Calculated values of density and formation energy for 11 crystals that contain selenium follow. Method: PBE+D3(BJ), program: unnamed code.

```
crystal             density (g/cm³)  formation energy (eV/atom)
Ga3Au3TeSe5 (Cm)              7.430                     -0.1311
Re4Te3Se2S3 (Cm)              9.584                     -0.1882
SeS5 (C2)                     2.778                     -0.0639
ReSnSeS3 (P3m1)               6.560                     -0.2134
TaSn2SeS5 (Cm)                5.296                     -0.6706
NbMoTe2Se2 (P-6m2)            7.427                     -0.4937
Sb4Te3Se2S (Cm)               6.204                     -0.2256
Mo4Te3Se2S3 (Cm)              6.886                     -0.6371
Ga8Te2SeS5 (P3m1)             4.568                     -0.5538
Pt3Se4S2 (C2/m)               9.340                     -0.4026
Zr2TeSeS2 (P3m1)              5.197                     -1.3948
```

Knowing the formation energy of an entry says little about its density in this table. The formation energy is highest for SeS5 at -0.0639 eV/atom and lowest for Zr2TeSeS2 at -1.3948 eV/atom.